The table below lists mean nearest-neighbour distance and effective electron mass for 6 crystals that contain lead. All values were calculated with vdW-DF-C09 in SIESTA.

| crystal | structure | mean nearest-neighbour distance (Å) | electron mass (mₑ) |
|---|---|---|---|
| Sr3Li4PbN4 | I-42m | 2.175 | 1.064 |
| SnPbO2 | P4/nmm | 2.293 | 0.268 |
| Cs3SnPb2Br9 | P-3m1 | 3.123 | 0.151 |
| SnPbO2 | Cmc2_1 | 2.214 | 0.237 |
| HfTiPb2O6 | P4/mmm | 2.140 | 0.267 |
| Cs3Sn2PbBr9 | P-3m1 | 3.106 | 0.109 |

The effective electron mass of Sr3Li4PbN4 is the largest in the set (1.064 mₑ). The effective electron mass of Cs3Sn2PbBr9 is the smallest (0.109 mₑ). In most cases, a larger effective electron mass goes with a smaller mean nearest-neighbour distance. Sr3Li4PbN4 and HfTiPb2O6 do not fit. With 1.064 mₑ against 0.267 mₑ, Sr3Li4PbN4 has the larger effective electron mass. Its mean nearest-neighbour distance, 2.175 Å, is nonetheless larger than that of HfTiPb2O6, 2.140 Å.